Each of the 12 hydrogen interstitials in the table has its defect formation energy and maximum shift of a host atom listed, as calculated with PBE+D3(BJ) in GPAW.

```
crystal    crystal structure                                                                    defect  defect formation energy (eV)  max. shift of a host atom (Å)
Mo2Se3S                 P3m1                                          H interstitial, cell of 25 atoms                           0.9                           0.06
WMoS4                    R3m                                          H interstitial, cell of 25 atoms                           1.6                           0.08
TaMo3S8                P-6m2                                          H interstitial, cell of 37 atoms                           1.3                           0.09
ZrHfSe2S2              P-3m1                                          H interstitial, cell of 25 atoms                           0.6                           0.10
TiMoS4                 P-6m2                                          H interstitial, cell of 25 atoms                           0.0                           0.14
HfTiSe4                P-3m1                                          H interstitial, cell of 25 atoms                           0.6                           0.15
Hf4TiS10                C2/m                                          H interstitial, cell of 31 atoms                           0.3                           0.15
TiPtSe3S                P3m1                                          H interstitial, cell of 25 atoms                           0.5                           0.15
ZrHfTi2S8               P3m1                                          H interstitial, cell of 37 atoms                           0.0                           0.19
Ga4Se3S                 P3m1  H interstitial, +2% biaxial strain in the (0001) plane, cell of 33 atoms                           1.4                           0.53
GaSe                     R3m                                          H interstitial, cell of 29 atoms                           1.5                           0.54
Ga4TeSeS2               P3m1                                          H interstitial, cell of 33 atoms                           1.7                           0.75
```

The H interstitial in Ga4TeSeS2 tops the table in maximum shift of a host atom with 0.75 Å, while the H interstitial in Mo2Se3S comes last with 0.06 Å. We see no clear relation between the maximum shift of a host atom and the defect formation energy here. Averaged over the 3 crystals that contain gallium, the maximum shift of a host atom is 0.61 Å, against 0.12 Å for the rest. Defects are neutral throughout, and each energy is for atoms exchanged with the pure elements.